**Crystals of space group P-6m2: calculated mean nearest-neighbour distance, formation energy and density**

Using PBE in VASP 6.6.1, we calculated the mean nearest-neighbour distance, formation energy and density of 14 crystals of space group P-6m2, which the table below summarizes. The mean atomic mass is not a calculated result but follows directly from the chemical formula.

```
crystal,mean atomic mass (u),mean nearest-neighbour distance (Å),formation energy (eV/atom),density (g/cm³)
Li6CO,8.7,2.09,-0.3724,1.5
MgZnO2,30.4,2.03,-2.0340,4.4
MgGeN2,31.2,2.04,-0.1275,4.6
ScV2N2Cl,35.1,2.08,-1.0557,4.7
Al5CuRu,42.8,2.63,-0.1403,4.7
Y2MgGeS6,46.7,2.53,-1.2233,3.3
MnAl9HgMo,49.5,2.61,-0.0275,4.9
Sc2Zr2GaIn,76.2,2.91,-0.2814,5.8
La2HfS2N2,78.3,2.50,-1.4048,6.4
Al3InAg4,78.4,2.83,-0.0029,7.2
Ni7Sn4,80.5,2.52,-0.1790,9.0
InNi2Sb,88.5,2.56,-0.1992,8.3
Be3TlBi2P,97.2,2.47,0.1537,7.2
Sr2Cd5Pt5,142.7,2.88,-0.4647,10.9
```

Sr2Cd5Pt5 has the highest density in the table, and Li6CO has the lowest density. Crystals with a higher density tend to have a higher mean atomic mass as well. MgGeN2 departs from this trend. Its density is higher than that of Y2MgGeS6 (4.6 g/cm³ against 3.3 g/cm³), yet its mean atomic mass is lower (31.2 u against 46.7 u). The volume per atom of Y2MgGeS6, 23.71 Å³, exceeds that of MgGeN2, 11.34 Å³. This accounts for the lower density of Y2MgGeS6, even though its atoms are heavier. A second exception is found for Ni7Sn4 and Be3TlBi2P. Ni7Sn4 has the higher density of the two (9.0 g/cm³ against 7.2 g/cm³), yet its mean atomic mass is lower than that of Be3TlBi2P (80.5 u against 97.2 u). The lower density of Be3TlBi2P follows from its larger volume per atom: 22.49 Å³ for Be3TlBi2P and 14.89 Å³ for Ni7Sn4. This outweighs its heavier atoms.